Computed lattice parameter a, formation energy and density of states near the Fermi level of crystals of space group P-6m2 that contain iodine

The lattice parameter a, formation energy and density of states near the Fermi level of 12 crystals of space group P-6m2 that contain iodine were determined by rev-vdW-DF2 calculations in VASP and are presented below. Unlike the other columns, the mean atomic mass is determined by the formula alone and not by the calculations.

```
crystal  mean atomic mass (u)  a (Å)  formation energy (eV/atom)  DOS within 0.2 eV of the Fermi level (states/eV per atom)
In2SbI                    120  4.214                      -0.127                                                       0.39
ScInPI                     79  3.927                      -0.749                                                       0.35
CrSbI                     100  3.885                       0.053                                                       0.77
VAsI                       84  3.798                      -0.214                                                       0.70
TiWP2I2                    91  3.692                       0.066                                                       1.38
RuPI                       86  3.509                       0.158                                                       1.18
NbSbI                     114  3.468                      -0.204                                                       0.62
NbIN                       78  3.438                      -0.269                                                       0.69
TaWP2I2                   113  3.428                       0.159                                                       0.83
RuWP2I2                   100  3.384                       0.201                                                       0.79
WSbI                      144  3.370                       0.455                                                       0.93
CrWP2I2                    92  3.353                       0.224                                                       0.66
```

The lattice parameter a generally runs counter to the formation energy, being smaller in crystals whose formation energy is higher. A counterexample is given by CrSbI and NbIN. With a formation energy of 0.053 eV/atom, CrSbI exceeds NbIN (-0.269 eV/atom) in this respect, but its lattice parameter a, 3.885 Å, is larger than the 3.438 Å found for NbIN. Among the crystals considered, In2SbI has the largest lattice parameter a (4.214 Å), while CrWP2I2 has the smallest (3.353 Å).